### Computed volume per atom, density and minimum optical phonon frequency of selected crystals of space group I4/mmm

The 18 crystals of space group I4/mmm in the following table were each treated with PET-MAD-S 1.6 in UPET, and the table shows the calculated volume per atom, density and minimum optical phonon frequency.

```
crystal    volume per atom (Å³)  density (g/cm³)  min. optical phonon at Γ (cm⁻¹)
LaCu2Si2                  16.90            6.332                            81.34
Sn4PbSe5                  27.87            6.417                           -46.46
Mg5Te4S                   24.82            4.442                          -125.57
Li3In                     18.26            3.083                           178.11
Ru3W2                     14.62           15.239                            54.05
Ti2N2O                    14.15            3.280                           197.70
SnPb4Se5                  29.17            7.640                           -65.72
Rb3Na2Br5                 35.93            3.244                           -46.80
Hf4TiN5                   11.29           12.232                            70.03
Ba3PtO4                   18.14            7.678                           -29.31
Ba2CaCl6                  29.78            3.268                           -43.96
K3ScCl4F2                 35.85            1.584                           -43.43
Nb2Ru                     16.64            9.545                           151.99
V4Ag5                     15.82            8.668                           -29.40
SrNi2As2                  18.07            6.522                            10.62
Cs3Na2Br5                 40.70            3.444                           -76.08
InPb2                     29.76            9.841                            60.18
Hg5Te4S                   27.26            9.413                           -31.47
```

Crystals with a larger volume per atom tend to have a lower minimum optical phonon frequency, although the trend is not perfect. K3ScCl4F2 and Mg5Te4S go against this tendency. The volume per atom is larger for K3ScCl4F2 (35.85 Å³) than for Mg5Te4S (24.82 Å³), whereas the minimum optical phonon frequency of K3ScCl4F2, -43.43 cm⁻¹, is higher than that of Mg5Te4S, -125.57 cm⁻¹. A further exception is Li3In compared with Ru3W2: Li3In has the larger volume per atom (18.26 Å³ against 14.62 Å³), yet its minimum optical phonon frequency is higher (178.11 cm⁻¹ against 54.05 cm⁻¹). Look down the phonon frequencies in the table above. A negative number there stands for an imaginary frequency, and this tells us that the structure is unstable in this form.